Crystals that contain indium, formation energy, mean nearest-neighbour distance and density

For 9 crystals that contain indium I ran MACE-MPA-0 calculations in MACE to get the formation energy, mean nearest-neighbour distance and density. The values are in the table. Mean atomic masses follow from the formulas alone.

```
crystal	structure	formation energy (eV/atom)	mean nearest-neighbour distance (Å)	density (g/cm³)	mean atomic mass (u)
InAlN2	P-6m2	-0.33	2.091	5.43	42
YScIn2O6	R3	-2.68	2.139	5.71	46
Y3ScGaInN6	Cm	-1.10	2.258	6.11	48
Ga4InSb2As3	Cm	-0.24	2.548	5.24	86
Al2GaIn9As12	Cm	-0.27	2.599	5.06	86
In4SbP3	I-42m	-0.18	2.619	4.88	84
In4CdAs4Te	R3m	-0.27	2.698	5.35	100
InCu9SnSb	P4mm	0.05	2.728	8.82	77
In3SbTe2	Immm	-0.23	3.067	6.65	120
```

- The mean nearest-neighbour distance runs from 2.091 Å for InAlN2 up to 3.067 Å for In3SbTe2.
- The formation energy and the mean nearest-neighbour distance tend to rise together in this table, although a few rows break the pattern.
- I note Ga4InSb2As3 as an exception. Against In4CdAs4Te, it has the higher formation energy (−0.24 eV/atom against −0.27 eV/atom), while its mean nearest-neighbour distance is smaller (2.548 Å against 2.698 Å).

These calculations don't tell me whether all of these crystals can actually be made. Some exist only on paper.